Calculated longitudinal speed of sound and volume per atom for crystals that contain sulfur

Here we have 9 crystals that contain sulfur, and the table gives their longitudinal speed of sound and volume per atom as we calculate them with PBE in VASP. With PBE, volumes tend to come out a little too large, which makes the densities a little too low. A calculation like this does not settle whether all these crystals can be made. Some of them exist only on paper.

| crystal | longitudinal speed of sound (km/s) | volume per atom (Å³) |
|---|---|---|
| SnPbTeS (P4/mmm) | 3.47 | 30.67 |
| NaLiS (half-Heusler) | 5.33 | 19.93 |
| AlAgSeS (Cc) | 4.37 | 23.35 |
| ZnCdHgS3 (Cm) | 3.95 | 24.22 |
| ZnCdSeS (Pmm2) | 4.16 | 24.72 |
| LiYSO (P3m1) | 5.93 | 17.90 |
| CdHg4S5 (I-4m2) | 3.29 | 26.84 |
| Ru2Sb2TeS (P2_1) | 5.19 | 20.79 |
| OsS2 (Pa-3) | 6.42 | 15.15 |

OsS2 has the highest longitudinal speed of sound in the table, 6.42 km/s, and CdHg4S5 has the lowest, 3.29 km/s. Longitudinal speed of sound and volume per atom tend to pull in opposite directions here: a higher longitudinal speed of sound usually comes with a smaller volume per atom.

Compare SnPbTeS with CdHg4S5. With 3.47 km/s against 3.29 km/s, SnPbTeS has the higher longitudinal speed of sound, yet its volume per atom of 30.67 Å³ comes out larger than the 26.84 Å³ we find for CdHg4S5. The 3 crystals that contain cadmium have a mean longitudinal speed of sound of 3.80 km/s, and the others have one of 5.12 km/s.